Calculated maximum atomic spin moment and volume per atom of crystals that contain indium

The table below lists the maximum atomic spin moment and volume per atom of 6 crystals that contain indium. All values were calculated with PBE in VASP 6.6.1.

```
crystal,structure,max. spin moment of an atom (μB),volume per atom (Å³)
Hf3Cr2Ga5In,Pmmn,0.25,16.96
GdInO3,C2/m,6.77,14.95
BaIn12Ni4,Im-3,0.00,26.69
Zr4In5Fe2,P2/m,0.83,20.70
In2Co2AgAu,P-6m2,1.47,17.27
InFe2Co4Si,R-3m,2.84,12.25
```

The maximum atomic spin moment and the volume per atom mostly move in opposite directions. A crystal with a larger maximum atomic spin moment usually has a smaller volume per atom. Compare GdInO3 and InFe2Co4Si: the maximum atomic spin moment is larger for GdInO3 (6.77 μB as opposed to 2.84 μB), yet the volume per atom of GdInO3 is larger, at 14.95 Å³ against 12.25 Å³. At the upper end of the volume per atom values is BaIn12Ni4, with 26.69 Å³. At the lower end is InFe2Co4Si, with 12.25 Å³.